The following table contains the substitution energy, change in volume per atom and distance to the site's neighbours of 9 point defects in crystals that contain tin. All values are calculated, using r2SCAN in VASP 6.6.1.

<table>
<tr><th>crystal</th><th>crystal structure</th><th>defect</th><th>substitution energy (eV)</th><th>change in volume (%)</th><th>mean distance to neighbours (Å)</th></tr>
<tr><td>SiGeSn2O8</td><td>Cmmm</td><td>Sb-doped, cell of 48 atoms</td><td>1.921</td><td>2.5</td><td>2.041</td></tr>
<tr><td>HfSnS4</td><td>Imma</td><td>Br-doped, cell of 24 atoms</td><td>-0.464</td><td>2.5</td><td>2.884</td></tr>
<tr><td>LaSn3</td><td>Cu3Au type</td><td>Y-doped, cell of 32 atoms</td><td>0.603</td><td>-0.8</td><td>3.336</td></tr>
<tr><td>Mg4SiSnO8</td><td>F-43m</td><td>Al-doped, cell of 28 atoms</td><td>1.435</td><td>0.4</td><td>1.963</td></tr>
<tr><td>Rb2SnBr6</td><td>Fm-3m</td><td>K-doped, cell of 36 atoms</td><td>0.220</td><td>-0.4</td><td>3.782</td></tr>
<tr><td>Si5Sn3</td><td>P3m1</td><td>Mg-doped, cell of 32 atoms</td><td>1.135</td><td>1.1</td><td>2.681</td></tr>
<tr><td>HfSnO4</td><td>Cmmm</td><td>Ga-doped, cell of 24 atoms</td><td>8.030</td><td>-1.7</td><td>2.017</td></tr>
<tr><td>Sn</td><td>diamond</td><td>Te-doped, cell of 32 atoms</td><td>1.023</td><td>1.8</td><td>3.006</td></tr>
<tr><td>Ti2Sn</td><td>P6_3/mmc</td><td>Bi-doped, cell of 36 atoms</td><td>0.943</td><td>0.5</td><td>2.964</td></tr>
</table>

On the whole, the substitution energy is lower where the distance to the site's neighbours is larger, though the tendency is not strict. Comparing Y-doped LaSn3 with Br-doped HfSnS4 gives a counterexample. The distance to the site's neighbours is larger for Y-doped LaSn3 (3.336 Å against 2.884 Å), while the substitution energy is higher (0.603 eV against -0.464 eV). Ga-doped HfSnO4 shows the highest substitution energy, 8.030 eV, whereas Br-doped HfSnS4 shows the lowest, -0.464 eV. Only neutral defects are considered, and the pure elements serve as the reservoir for the atoms exchanged.